## How films that contain cobalt compare in density of states near the Fermi level, work function and net spin moment per atom

The table below lists the density of states near the Fermi level, work function and net spin moment per atom of 13 films that contain cobalt, all calculated with PBEsol in VASP.

| crystal | crystal structure | film | DOS within 0.2 eV of the Fermi level (states/eV per atom) | work function (eV) | net moment per atom (μB) |
|---|---|---|---|---|---|
| CoNiPd2(110) | – | 8 Å, Co at the surface | 1.64 | 5.0 | 0.86 |
| CoNi(11-20) | WC type | 7.3 Å | 1.44 | 4.5 | 1.20 |
| CoNi2(100) | C2/m | 12.0 Å | 1.37 | 5.2 | 1.00 |
| Co4NiPt2(100) | C2/m | 8.5 Å | 1.27 | 5.0 | 1.24 |
| CoNiPd(11-20) | – | 8 Å, Pd at the surface | 1.22 | 4.6 | 0.95 |
| Co4Pd3(100) | – | 10 Å, Pd at the surface | 1.09 | 4.7 | 1.16 |
| CoPdGe(100) | P4/nmm | 3.6 Å | 1.04 | 4.7 | 0.45 |
| FeCo2(001) | – | 8 Å, Fe at the surface | 1.03 | 5.1 | 1.93 |
| FeCo(010) | – | 10 Å, Fe at the surface | 0.94 | 5.0 | 2.19 |
| FeCoNi2(110) | Pmmm | 8.0 Å | 0.94 | 5.1 | 1.43 |
| CoAg2Sn2(11-20) | P-6m2 | 4.4 Å | 0.92 | 4.4 | 0.20 |
| HfGaCo2(110) | – | 9 Å, Ga at the surface | 0.76 | 4.6 | 0.27 |
| HfCo(110) | CsCl type | 8.8 Å | 0.68 | 4.0 | 0.00 |

As a rule, though not without exceptions, the work function is larger where the net spin moment per atom is larger. CoNi(11-20) and CoNiPd2(110) do not fit the pattern. The net spin moment per atom of CoNi(11-20), 1.20 μB, is larger than that of CoNiPd2(110), 0.86 μB, but its work function is smaller: 4.5 eV versus 5.0 eV. The same holds for FeCo(010) compared with CoNi2(100). Although FeCo(010) has a larger net spin moment per atom (2.19 μB versus 1.00 μB), its work function of 5.0 eV is smaller than the value of 5.2 eV for CoNi2(100).